We have now calculated the density, minimum optical phonon frequency, elastic constant C44 and formation energy for 15 crystals of space group I422, using PET-OMat-S in UPET, and the results are collected in the table.

```
crystal  density (g/cm³)  min. optical phonon at Γ (cm⁻¹)  C44 (GPa)  formation energy (eV/atom)
In4CuAu             9.13                               33          1                       −0.08
Nb2Se8I             4.97                               31          2                       −0.56
V2Se8I              4.75                               29          2                       −0.44
HgPdPb4            11.48                              −36          7                       −0.08
In4CuPd             8.46                               63          9                       −0.19
ZnAl4Pd             4.76                               80         11                       −0.27
In4NiCu             8.33                               72         12                       −0.05
AuRhPb4            12.65                               33         12                       −0.05
Al4CuAu             6.24                               70         14                       −0.17
Ga4CuIr             9.28                               85         21                       −0.23
Al4CuRh             4.93                              126         23                       −0.42
ScNbSn4             7.05                               64         28                       −0.20
Al4CuRu             4.81                              102         42                       −0.32
MnFeGe4             7.57                              126         49                       −0.06
ScNbGe4             6.15                               76         59                       −0.16
```

At the top end of the elastic constant C44 column is ScNbGe4 (59 GPa), and at the bottom end is In4CuAu (1 GPa). As a rough rule here, the higher the elastic constant C44, the higher the minimum optical phonon frequency. ScNbSn4 and ZnAl4Pd go against this. The elastic constant C44 of ScNbSn4 is higher (28 GPa versus 11 GPa), but its minimum optical phonon frequency, 64 cm⁻¹, is lower than the 80 cm⁻¹ of ZnAl4Pd. The same happens with ScNbGe4 and Al4CuRh. At 59 GPa, ScNbGe4 has the higher elastic constant C44 (23 GPa for Al4CuRh), and still its minimum optical phonon frequency of 76 cm⁻¹ is lower than the 126 cm⁻¹ found for Al4CuRh. A quick reading guide for the phonon table: negative values mark imaginary frequencies. Where one appears, the structure is not stable in this form.